For 10 crystals of two elements, the table gives the Poisson's ratio, density, longitudinal speed of sound and bulk modulus as calculated in SIESTA 5.4.2 at the PBEsol+D3(BJ) level.

| crystal | structure | Poisson's ratio | density (g/cm³) | longitudinal speed of sound (km/s) | bulk modulus (GPa) |
|---|---|---|---|---|---|
| HgTe | wurtzite | 0.40 | 8.067 | 2.9 | 52 |
| InAs | wurtzite | 0.31 | 5.641 | 4.1 | 60 |
| SiC | zinc blende | 0.17 | 3.229 | 12.1 | 225 |
| Al2O3 | R-3c | 0.23 | 3.982 | 10.7 | 243 |
| InAs | zinc blende | 0.31 | 5.645 | 4.1 | 61 |
| SiC | P6_3mc | 0.17 | 3.229 | 12.1 | 225 |
| CuCl | zinc blende | 0.46 | 4.488 | 4.1 | 67 |
| In2O3 | R-3c | 0.33 | 7.192 | 5.8 | 160 |
| HgTe | zinc blende | 0.39 | 7.938 | 3.0 | 54 |
| CuCl | rock salt | 0.43 | 5.420 | 4.2 | 82 |

Compared pair by pair, the crystal whose bulk modulus is higher usually has the higher longitudinal speed of sound too. The tendency does not hold for Al2O3 and SiC (zinc blende). Although Al2O3 has a higher bulk modulus (243 GPa against 225 GPa), its longitudinal speed of sound of 10.7 km/s is lower than the 12.1 km/s of SiC (zinc blende).